The table lists maximum shift of a host atom, density of states near the Fermi level and defect formation energy for 7 point defects in crystals that contain hafnium, all calculated with PBEsol in VASP.

```
crystal,crystal structure,defect,max. shift of a host atom (Å),DOS within 0.4 eV of the Fermi level (states/eV per atom),defect formation energy (eV)
ZrHf,R-3m,"Hf-on-Zr antisite, cell of 32 atoms",0.0,1.4,-0.094
ZrHfTiN3,Imm2,"Ti-on-Zr antisite, cell of 30 atoms",0.1,0.4,0.110
Hf2TiN3,I4/mmm,"N vacancy (next to 5 Hf and 1 Ti), cell of 29 atoms",0.1,0.4,3.680
Zr3Hf2MoN6,Amm2,"O interstitial, cell of 25 atoms",0.2,0.3,-0.724
Zr2HfN3,P-3m1,"N interstitial, cell of 25 atoms",0.3,0.3,2.935
ZrHf3C2N2,Pm,"N vacancy (next to 4 Hf and 2 Zr), cell of 31 atoms",0.1,0.2,3.429
HfWSi4Sn2O16,P-4m2,"W-on-Si antisite (site 2 of 3), cell of 24 atoms",0.8,0.2,5.131
```

With 0.8 Å, the W-on-Si antisite in HfWSi4Sn2O16 has the largest maximum shift of a host atom in the table, while the Hf-on-Zr antisite in ZrHf has the smallest, 0.0 Å. On the whole, the crystals with a higher density of states near the Fermi level are those with a smaller maximum shift of a host atom, with some exceptions. Against the trend, the maximum shift of a host atom of the O interstitial in Zr3Hf2MoN6 (0.2 Å) is larger than that of the N vacancy in ZrHf3C2N2 (0.1 Å), even though the density of states near the Fermi level of the O interstitial in Zr3Hf2MoN6 is higher, 0.3 states/eV per atom against 0.2 states/eV per atom. All defects here are neutral. Their energies refer to atoms exchanged with the pure elements.